**Electron affinity and ionisation energy of single layers**

For each of 15 single layers, the table shows the electron affinity and ionisation energy. These figures were computed with PBE, using GPAW. Relaxation of the structures was done earlier, using PBEsol.

| crystal | electron affinity (eV) | ionisation energy (eV) |
|---|---|---|
| Sn4TeSe4S3 | 5.21 | 5.93 |
| ZrHfS6 | 4.85 | 5.91 |
| Zr3Se2S4 | 5.23 | 6.05 |
| PtSnS4 | 4.82 | 6.07 |
| WMoO4 | 5.32 | 6.50 |
| Hf6Te5SeS6 | 4.90 | 5.17 |
| Hf2SeS3 | 5.15 | 5.89 |
| GaIn3Se4 | 4.73 | 5.73 |
| ZrSnS4 | 6.22 | 6.52 |
| GeSnSe2S2 | 5.56 | 6.02 |
| Hf2Se3S | 5.07 | 5.52 |
| TaHgSeS2 | 4.41 | 6.05 |
| Bi2Sb4Te9 | 4.26 | 5.01 |
| Pt2Se3S | 4.28 | 5.76 |
| SnS | 3.08 | 4.41 |

In most pairs of crystals, the one with the larger electron affinity also has the higher ionisation energy. Compare Hf2Se3S with TaHgSeS2. With 5.07 eV against 4.41 eV, Hf2Se3S has the larger electron affinity. Its ionisation energy, however, is lower, at 5.52 eV against 6.05 eV.